Calculations with PW91 in Quantum ESPRESSO 7.5 gave the band gap, effective electron mass and effective hole mass of the 6 crystals that contain selenium listed here. The geometries had been relaxed with a different method, PBE, prior to these calculations. Unlike the other columns, the mean atomic mass was obtained from the formula alone.

| crystal | structure | band gap (eV) | electron mass (mₑ) | mean atomic mass (u) | hole mass (mₑ) |
|---|---|---|---|---|---|
| NbAu3SeS3 | R3m | 0.43 | 0.229 | 107.4 | 0.51 |
| AlAgSeS | Cc | 1.42 | 0.167 | 61.5 | 0.49 |
| NbAu3Se2S2 | Cmm2 | 0.41 | 0.217 | 113.2 | 0.48 |
| NbAu3Se3S | R3m | 0.40 | 0.205 | 119.1 | 0.46 |
| ZnPbTeSe | P3m1 | 0.73 | 0.397 | 119.8 | 0.39 |
| ZnBeTeSe | P3m1 | 1.27 | 0.145 | 70.2 | 0.32 |

A larger effective electron mass generally went together with a higher mean atomic mass. Against this tendency, the mean atomic mass of NbAu3SeS3 (107.4 u) was lower than that of NbAu3Se3S (119.1 u), even though its effective electron mass was larger (0.229 mₑ against 0.205 mₑ). Of all entries, the effective electron mass of ZnPbTeSe was largest (0.397 mₑ), and that of ZnBeTeSe was smallest (0.145 mₑ).